The table lists the Debye temperature, elastic constant C13 and minimum optical phonon frequency of 11 crystals of three elements, calculated with r2SCAN in the unnamed plane-wave code. No calculation is needed for the mean atomic mass, which the formula fixes.

| crystal | elastic Debye temperature (K) | C13 (GPa) | min. optical phonon at Γ (cm⁻¹) | mean atomic mass (u) |
|---|---|---|---|---|
| BaCd2P2 (P-3m1) | 282.34 | 31.70 | 69.0 | 84.82 |
| Hg3TeS2 (P3m1) | 142.90 | 35.74 | 14.1 | 132.25 |
| ZnHgS2 (P6_3mc) | 227.22 | 47.85 | 23.4 | 82.52 |
| WPbO4 (I4_1/amd) | 195.89 | 51.53 | 46.5 | 75.84 |
| MnNiSn (P6_3/mmc) | 280.22 | 55.10 | 82.9 | 77.45 |
| Y2InN3 (P-3m1) | 527.79 | 88.57 | 96.4 | 55.78 |
| ZrHfC2 (P4/mmm) | 614.12 | 109.27 | 179.3 | 73.43 |
| NiCuRu (P3m1) | 449.72 | 132.18 | 111.2 | 74.44 |
| Ta2VN3 (P-6) | 587.10 | 134.15 | 152.7 | 75.81 |
| TiTaMo (P3m1) | 322.56 | 139.33 | 162.2 | 108.26 |
| CuIr2W (P4/mmm) | 368.66 | 224.03 | 103.7 | 157.96 |

In this set, the Debye temperature is highest for ZrHfC2 (614.12 K) and lowest for Hg3TeS2 (142.90 K). As the Debye temperature rises, the minimum optical phonon frequency mostly rises too, though not in every case. Compare Y2InN3 and TiTaMo: Y2InN3 has the higher Debye temperature, 527.79 K against 322.56 K, yet its minimum optical phonon frequency of 96.4 cm⁻¹ is lower than the 162.2 cm⁻¹ found for TiTaMo.